This table holds calculated net spin moments per atom for 15 crystals that contain oxygen. The method was r2SCAN, run in VASP 6.6.1. The geometries come from an earlier relaxation with PBE. One column is different: the mean atomic mass is taken from the formula, not from the calculations.

| crystal | structure | mean atomic mass (u) | net moment per atom (μB) |
|---|---|---|---|
| DyBi2ClO4 | P4/mmm | 85 | 0.625 |
| GdLuO3 | P3m1 | 76 | 1.400 |
| TaOsSb2O8 | I-4 | 62 | 0.078 |
| TaReSb2O8 | I-4 | 62 | 0.012 |
| BaEuHfTiO6 | F-43m | 61 | 0.700 |
| ZrRuSn2O6 | R3m | 53 | 0.200 |
| Sr2TaVO6 | P4/mmm | 50 | 0.200 |
| TaV2MoO6 | R3 | 47 | 0.303 |
| GaFeSbAsO6 | R3 | 42 | 0.500 |
| NiO | rock salt | 37 | 1.000 |
| FeO | NiAs type | 36 | 0.000 |
| Ti2FeRuO6 | R3 | 35 | 0.400 |
| LaAl2FeO6 | R32 | 34 | 0.502 |
| CaFeO2 | P4/mmm | 32 | 0.889 |
| CaMnO3 | I4/mcm | 29 | 0.000 |

Compare TaOsSb2O8 and BaEuHfTiO6. The mean atomic mass is nearly equal, 62 u against 61 u, but the net spin moment per atom is not: 0.078 μB for TaOsSb2O8, 0.700 μB for BaEuHfTiO6. The mean atomic mass says little about the net spin moment per atom here. The two do not follow each other in any clear way. 4 crystals in the table contain tantalum. Their mean net spin moment per atom is 0.148 μB. The rest average 0.565 μB.